Crystals that contain carbon: density and volume per atom

The table lists the density and volume per atom of 14 crystals that contain carbon, calculated with PBEsol in VASP 6.6.1.

| crystal | density (g/cm³) | volume per atom (Å³) |
|---|---|---|
| Ge2Sn5C3 (R3m) | 6.38 | 20.2 |
| NiCO3 (R-3c) | 4.51 | 8.7 |
| W2Si3C5 (I-4m2) | 7.48 | 11.4 |
| Si3C (Cm) | 2.79 | 14.3 |
| Si6GeC5 (Cm) | 3.58 | 11.7 |
| ZrTa4W3C8 (R3m) | 13.94 | 10.9 |
| ZnGeSeC (I2_12_12_1) | 5.72 | 16.6 |
| Si4Ge3Sn2C (Cm) | 4.59 | 21.0 |
| SnC (Pnnm) | 6.70 | 16.2 |
| Mo2Si3C5 (P3m1) | 4.96 | 11.3 |
| NbW2C3 (P3m1) | 10.70 | 12.8 |
| TiRuMo2CN (Imm2) | 8.68 | 11.7 |
| VAlC2 (P3m1) | 4.05 | 10.5 |
| Zr3Fe6Sn2C (P-3m1) | 8.80 | 13.5 |

The volume per atom does not follow the density in any clear way here. The density follows from the mean atomic mass over the volume per atom, times 1.6605 to convert from u/Å³ to g/cm³. The volume per atom is largest for Si4Ge3Sn2C (21.0 Å³) and smallest for NiCO3 (8.7 Å³).